Mean nearest-neighbour distance and formation energy of crystals of space group Imm2

Table entries give the mean nearest-neighbour distance and formation energy for 10 crystals of space group Imm2. These values come from PET-OMat-S calculations carried out in UPET.

```
crystal      mean nearest-neighbour distance (Å)  formation energy (eV/atom)
HfVAsP                                    2.5238                     -0.7242
CoNiPdSi6                                 2.3481                     -0.3487
Ta2V2Si7Ge                                2.6424                     -0.3322
Ga2InN3                                   1.9986                     -0.3040
Ga2In3As2P3                               2.5231                     -0.2666
GaIn2As3                                  2.5572                     -0.2570
Al3Ga2Sb5                                 2.6924                     -0.1434
AlIn2Sb3                                  2.7567                     -0.1176
B3SbP2                                    2.0044                     -0.0800
Ga5Sb4N                                   2.4116                     -0.0264
```

The formation energy ranges from -0.7242 eV/atom for HfVAsP to -0.0264 eV/atom for Ga5Sb4N. The mean nearest-neighbour distance does not follow the formation energy in any evident way. Among the 4 entries that contain antimony, the mean formation energy is -0.0919 eV/atom. Among the other entries, it is -0.3721 eV/atom.